Point defects in crystals that contain selenium: gap between filled and empty levels, defect formation energy and outward shift of the neighbours

Here we turn to 16 point defects in crystals that contain selenium, whose gap between filled and empty levels, defect formation energy and outward shift of the neighbours were calculated with LDA. All calculations were made in CP2K 2026.2, and the table below sets out the results.

```
crystal	crystal structure	defect	gap between filled and empty levels (eV)	defect formation energy (eV)	mean outward shift of neighbours (Å)
Sb6Te7Se2	C2/m	Sb vacancy (site 2 of 2), cell of 29 atoms	0.0	1.64	0.0
BiSbTeSe2	–	Se vacancy (next to 1 Bi and 2 Sb), sheet, cell of 19 atoms	0.3	1.31	0.0
Ge3TeSeS	P3m1	Ge-on-S antisite, cell of 24 atoms	0.0	1.51	0.0
Pb2TeSe	C2/m	Pb vacancy (next to 2 Se and 4 Te), cell of 23 atoms	0.0	1.68	-0.1
Al8Te4SeS3	–	Se-on-Te antisite (site 1 of 2), sheet, cell of 32 atoms	1.3	-0.95	-0.1
Pb5TeSe4	R-3m	Se-on-Pb antisite (site 1 of 3), cell of 30 atoms	0.1	1.99	-0.1
Pb4Te3Se	R-3m	Se vacancy, cell of 31 atoms	0.0	2.32	-0.1
TlBiTeSe	R3m	Te-on-Tl antisite, cell of 28 atoms	0.0	1.55	-0.1
ZnHgSe2	R3m	Zn vacancy, cell of 27 atoms	0.0	2.62	-0.1
BiSb3Se6	–	Se vacancy (site 4 of 6), sheet, cell of 19 atoms	0.0	1.86	-0.1
Sb2TeSeS	R3m	Se vacancy, cell of 34 atoms	0.1	1.66	-0.1
Ga4TeSeS2	R3m	Se vacancy, cell of 31 atoms	0.0	2.94	-0.2
Cd2TeSe	P-4m2	Te vacancy, +2% biaxial strain in the (001) plane, cell of 31 atoms	0.9	2.62	-0.2
Hg2SeS	P-4m2	Hg vacancy, cell of 31 atoms	0.0	1.85	-0.3
InSe	R3m	Se vacancy (site 2 of 2), cell of 27 atoms	0.5	2.27	-0.3
ZnCd2SeS2	I-4m2	Cd vacancy, cell of 29 atoms	0.6	3.10	-0.4
```

On the whole, the outward shift of the neighbours is smaller where the defect formation energy is higher. This is a tendency, not a strict law. Compare the Zn vacancy in ZnHgSe2 with the Hg vacancy in Hg2SeS. The defect formation energy is 2.62 eV for the Zn vacancy in ZnHgSe2 and 1.85 eV for the Hg vacancy in Hg2SeS, so that of the Zn vacancy in ZnHgSe2 is higher. Even so, the outward shift of the neighbours of the Zn vacancy in ZnHgSe2, -0.1 Å, is larger than that of the Hg vacancy in Hg2SeS, -0.3 Å. Compare the Se vacancy in BiSb3Se6 and the Hg vacancy in Hg2SeS, whose defect formation energy values, 1.86 eV and 1.85 eV, nearly coincide. The outward shift of the neighbours is -0.1 Å for the Se vacancy in BiSb3Se6 and -0.3 Å for the Hg vacancy in Hg2SeS, a clear difference. The defect formation energy spans a range from -0.95 eV for the Se-on-Te antisite in Al8Te4SeS3 up to 3.10 eV for the Cd vacancy in ZnCd2SeS2. Here the defects carry no charge, and atoms added or removed are exchanged with the pure elements.